I calculated the work function, density of states near the Fermi level and surface energy of 10 films with (11-20) faces that contain tellurium with PBE. The program used was CP2K 2026.2. The results are collected in the table.

```
crystal            crystal structure    film  work function (eV)  DOS within 0.2 eV of the Fermi level (states/eV per atom)  surface energy (J/m²)
YTe(11-20)                 NiAs type   6.4 Å               3.002                                                       0.81                   0.73
LuTe(11-20)                NiAs type  10.0 Å               3.188                                                       0.63                   0.70
ScSb3Te2Se(11-20)                R3m  10.4 Å               4.115                                                       0.30                   0.16
AlAgTe2(11-20)                  R-3m   6.1 Å               4.203                                                       0.35                   0.45
CdSnTe2(11-20)                  R-3m   6.7 Å               4.277                                                       0.36                   0.35
GaInTe2(11-20)                  R-3m   6.4 Å               4.361                                                       0.27                   0.27
PtTe(11-20)                     R-3m   4.0 Å               4.498                                                       0.70                   0.80
PdTeSe(11-20)                   P3m1   7.8 Å               4.676                                                       0.53                   0.63
CdSnTe3(11-20)                   R3m   6.6 Å               4.837                                                       0.50                   0.22
PtTeSe(11-20)                   P3m1   5.9 Å               5.093                                                       0.41                   0.72
```

In this table, the density of states near the Fermi level and the work function are not clearly related. Among these crystals, the work function is largest for PtTeSe(11-20), with 5.093 eV. It is smallest for YTe(11-20), with 3.002 eV. I split the table into two groups. The 3 crystals that contain selenium have a mean work function of 4.628 eV. For the rest, the mean is 4.052 eV.